Point defects in crystals that contain chlorine: calculated gap between filled and empty levels, maximum atomic spin moment and change in volume per atom

Here we look at 9 point defects in crystals that contain chlorine. Their gap between filled and empty levels, maximum atomic spin moment and change in volume per atom, as listed below, are results of calculations with rVV10, performed in the unnamed code.

| crystal | crystal structure | defect | gap between filled and empty levels (eV) | max. spin moment of an atom (μB) | change in volume (%) |
|---|---|---|---|---|---|
| BeCl2 | Ibam | Se-doped, cell of 30 atoms | 0.97 | 0.4 | 0.78 |
| VClO | Pmmn | 12.5% Se, +1.5% biaxial strain in the (001) plane | 0.00 | 1.5 | 0.75 |
| MgCl2 | CdI2 type | Se-doped, +1% biaxial strain in the (0001) plane, cell of 54 atoms | 0.47 | 0.5 | -0.06 |
| Hg3Bi2S2Cl8 | C2/m | 16.7% Pb | 0.04 | 0.1 | -0.11 |
| MnCl2 | R-3m | Se-doped, cell of 36 atoms | 0.04 | 4.3 | -0.13 |
| MoCl3 | C2/m | S-doped, cell of 32 atoms | 0.46 | 1.3 | -0.20 |
| ZrI2Cl2 | P2/c | Se-doped, cell of 30 atoms | 0.20 | 0.4 | -0.25 |
| CrCl3 | R-3 | Co-doped, cell of 32 atoms | 1.24 | 2.6 | -0.98 |
| PaCl5 | C2/c | 25% Hf | 0.11 | 0.4 | -2.85 |

Of the crystals in the table, Co-doped CrCl3 has the largest gap between filled and empty levels, 1.24 eV, and VClO with 12.5% Se has the smallest, 0.00 eV. Knowing the gap between filled and empty levels of a crystal in this table does not allow a reliable guess at its change in volume per atom.